For 9 gallium vacancies I calculated the maximum shift of a host atom, density of states near the Fermi level and outward shift of the neighbours with PBEsol, using GPAW. The results are in the table.

```
crystal   crystal structure                                                                  defect  max. shift of a host atom (Å)  DOS within 0.4 eV of the Fermi level (states/eV per atom)  mean outward shift of neighbours (Å)
Mn3Ga                I4/mmm                                            Ga vacancy, cell of 31 atoms                            0.1                                                       0.92                                -0.071
Ti2AlGa                Cmmm  Ga vacancy, +0.75% biaxial strain in the (100) plane, cell of 31 atoms                            0.0                                                       0.87                                -0.005
TiGa3                I4/mmm                              Ga vacancy (site 2 of 2), cell of 35 atoms                            0.1                                                       0.47                                -0.044
Al4Ga                  C2/m                                            Ga vacancy, cell of 34 atoms                            0.1                                                       0.40                                -0.064
Ga6Bi5Sb               Pmm2                              Ga vacancy (site 2 of 4), cell of 23 atoms                            0.5                                                       0.36                                -0.391
AlGaAu                 R-3m                                            Ga vacancy, cell of 23 atoms                            0.1                                                       0.34                                 0.019
SrAl2Ga2               Imm2                              Ga vacancy (5-fold site), cell of 24 atoms                            0.4                                                       0.33                                -0.272
Li3Ga2                 R-3m                                            Ga vacancy, cell of 34 atoms                            2.2                                                       0.24                                -0.154
Ga3InC3               P-6m2                              Ga vacancy (4-fold site), cell of 27 atoms                            1.2                                                       0.23                                 0.878
```

The Ga vacancy in Mn3Ga had the highest density of states near the Fermi level in the table (0.92 states/eV per atom), and the Ga vacancy in Ga3InC3 had the lowest density of states near the Fermi level (0.23 states/eV per atom). There was a general tendency for a higher density of states near the Fermi level to go with a smaller maximum shift of a host atom. One exception was the Ga vacancy in Mn3Ga: its density of states near the Fermi level was higher than that of the Ga vacancy in Ti2AlGa (0.92 states/eV per atom against 0.87 states/eV per atom), yet its maximum shift of a host atom was larger (0.1 Å against 0.0 Å).